The table lists the ionisation energy and minimum direct gap of 8 films that contain indium, calculated with PBEsol in PySCF 2.15.1. The structures used here are those obtained by relaxation with r2SCAN.

<table>
<tr><th>crystal</th><th>crystal structure</th><th>film</th><th>ionisation energy (eV)</th><th>minimum direct gap (eV)</th></tr>
<tr><td>InAgSe2(11-20)</td><td>R-3m</td><td>3.9 Å</td><td>5.936</td><td>2.4</td></tr>
<tr><td>KInS2(11-20)</td><td>R-3m</td><td>5.9 Å</td><td>4.435</td><td>1.6</td></tr>
<tr><td>Sc3InN4(100)</td><td>I4/mmm</td><td>4.5 Å</td><td>4.053</td><td>1.3</td></tr>
<tr><td>InBSb2(11-20)</td><td>P3m1</td><td>4.0 Å</td><td>4.884</td><td>0.8</td></tr>
<tr><td>In5Sb3As2(11-20)</td><td>R3m</td><td>9.0 Å</td><td>4.610</td><td>0.7</td></tr>
<tr><td>In3SbAsP(010)</td><td>Imm2</td><td>8.9 Å</td><td>4.712</td><td>0.6</td></tr>
<tr><td>AlIn2Sb2As(010)</td><td>Imm2</td><td>13.2 Å</td><td>4.542</td><td>0.4</td></tr>
<tr><td>In2AgAsSe2(100)</td><td>I-4m2</td><td>4.3 Å</td><td>4.647</td><td>0.3</td></tr>
</table>

Within this set, the minimum direct gap does not follow the ionisation energy in any recognizable way. No crystal in the table exceeds the ionisation energy of InAgSe2(11-20), which is 5.936 eV. None falls below that of Sc3InN4(100), which is 4.053 eV.